### Computed work function and density of states near the Fermi level for films with (11-20) faces

Here are 10 films with (11-20) faces, each with its work function and density of states near the Fermi level. The numbers come from calculations with r2SCAN, run in the unnamed code. Before these calculations, the structures had already been relaxed with LDA.

| crystal | crystal structure | film | work function (eV) | DOS within 0.2 eV of the Fermi level (states/eV per atom) |
|---|---|---|---|---|
| CaMn2AsP(11-20) | P3m1 | 3.7 Å | 3.51 | 0.6 |
| HfTiTaN3(11-20) | P3m1 | 4.6 Å | 3.65 | 0.5 |
| TaNbC2(11-20) | P-6m2 | 4.5 Å | 3.95 | 0.5 |
| NiCu3(11-20) | R-3m | 3.7 Å | 4.45 | 0.8 |
| WMoN2(11-20) | P3m1 | 7.0 Å | 4.45 | 0.5 |
| Si3Ge3Sn2C2(11-20) | R3m | 7.4 Å | 4.52 | 0.3 |
| FeCo2Pt3(11-20) | – | 8 Å, Fe at the surface | 4.75 | 0.8 |
| Co2NiPt3(11-20) | – | 8 Å, Ni at the surface | 4.76 | 0.9 |
| CoPt(11-20) | R-3m | 8.0 Å | 4.78 | 1.0 |
| Co2Pt3Ir(11-20) | – | 8 Å, Ir at the surface | 5.11 | 0.9 |

The density of states near the Fermi level and the work function mostly move together. A higher density of states near the Fermi level usually comes with a larger work function. CaMn2AsP(11-20) and Si3Ge3Sn2C2(11-20) go against this tendency. CaMn2AsP(11-20) has the higher density of states near the Fermi level, 0.6 states/eV per atom against 0.3 states/eV per atom. Yet its work function is smaller, 3.51 eV against 4.52 eV. Split the table in two. The 4 crystals that contain platinum average 4.85 eV in work function, and the remaining ones average 4.09 eV. The work function spans a range from 3.51 eV for CaMn2AsP(11-20) to 5.11 eV for Co2Pt3Ir(11-20).